Calculated minimum optical phonon frequency, maximum zone-centre phonon frequency without LO shift, volume per atom and band gap of 7 crystals of four elements are collected in the table. All values were obtained with r2SCAN in the unnamed code.

```
crystal,min. optical phonon at Γ (cm⁻¹),"max. phonon at Γ, no LO shift (cm⁻¹)",volume per atom (Å³),band gap (eV)
Sr4SnPbO8 (C2/m),-54.19,704.16,15.510,2.6
ScAl2GaSb4 (P4/mmm),21.98,241.90,24.275,0.0
CsRbPb2I6 (Pmn2_1),16.62,116.96,45.424,2.9
GaIn2AsN2 (Imm2),92.67,570.53,17.500,0.0
LaScAl2O6 (P-3m1),109.77,864.80,11.843,4.0
Cs2ScAgCl6 (Fm-3m),48.44,295.93,28.686,3.7
LaLuIn2O6 (R32),-162.40,652.16,13.536,3.3
```

Where the volume per atom is larger, the maximum zone-centre phonon frequency without LO shift is usually lower. Sr4SnPbO8 departs from this trend. Its volume per atom is larger than that of LaLuIn2O6 (15.510 Å³ against 13.536 Å³), yet its maximum zone-centre phonon frequency without LO shift is higher (704.16 cm⁻¹ against 652.16 cm⁻¹). Any negative frequency in the phonon table corresponds to an imaginary mode. Such a mode means that the structure is not stable as given. Such calculations leave open whether each crystal can be prepared. Some of them exist only on paper.